### Data for crystals of space group Pmm2: mean nearest-neighbour distance, maximum atomic spin moment and degree of spin polarisation near the Fermi level

The following table contains calculated values of the mean nearest-neighbour distance, maximum atomic spin moment and degree of spin polarisation near the Fermi level for 9 crystals of space group Pmm2. The calculations were carried out in VASP 6.6.1 with PBE.

| crystal | mean nearest-neighbour distance (Å) | max. spin moment of an atom (μB) | degree of spin polarisation (%) |
|---|---|---|---|
| Fe2Ni2PdPt3 | 2.6248 | 3.165 | 55.75 |
| Fe2Ni2PdIr3 | 2.6067 | 2.950 | 6.54 |
| FeNi6Pt | 2.5113 | 2.932 | 72.56 |
| Fe3Ni5 | 2.4874 | 2.667 | 64.86 |
| MgZnFeNi | 2.6113 | 2.597 | 37.71 |
| Co2NiIr | 2.5411 | 1.846 | 31.89 |
| KTiTeO | 2.3474 | 0.904 | 81.18 |
| ZrCo3Si4 | 2.3829 | 0.249 | 8.29 |
| TaVCN | 2.1576 | 0.108 | 4.80 |

The mean nearest-neighbour distance ranges from 2.1576 Å for TaVCN to 2.6248 Å for Fe2Ni2PdPt3. For most entries, a larger maximum atomic spin moment is accompanied by a larger mean nearest-neighbour distance. An exception is found in FeNi6Pt and MgZnFeNi: FeNi6Pt has the larger maximum atomic spin moment of the two (2.932 μB against 2.597 μB), yet its mean nearest-neighbour distance is smaller than that of MgZnFeNi (2.5113 Å against 2.6113 Å).